Calculated values of electron affinity and minimum direct gap for 8 films that contain gallium follow. Method: r2SCAN. Program: unnamed code.

| crystal | crystal structure | film | electron affinity (eV) | minimum direct gap (eV) |
|---|---|---|---|---|
| AlGa3P2N2(010) | Cm | 5.3 Å | 4.323 | 1.23 |
| Ga2GeTe(110) | I-42d | 4.2 Å | 3.861 | 1.49 |
| Al4GaP5(100) | Imm2 | 5.8 Å | 5.039 | 0.87 |
| GaSb(110) | – | 9 Å, Sb at the surface | 3.920 | 1.30 |
| AlGaIn2P4(010) | Cm | 10.1 Å | 4.197 | 1.73 |
| GaInAg2Se4(100) | I-4 | 15.0 Å | 5.216 | 0.81 |
| GaInAsN(11-20) | R3m | 3.8 Å | 3.576 | 2.17 |
| GaCuO2(11-20) | R-3m | 7.4 Å | 3.769 | 0.91 |

A larger electron affinity mostly goes with a smaller minimum direct gap in this table. AlGaIn2P4(010) runs against this: its electron affinity is larger than that of GaCuO2(11-20) (4.197 eV against 3.769 eV), yet its minimum direct gap is larger (1.73 eV against 0.91 eV). GaInAsN(11-20) sits at the bottom in electron affinity with 3.576 eV. GaInAg2Se4(100) sits at the top with 5.216 eV.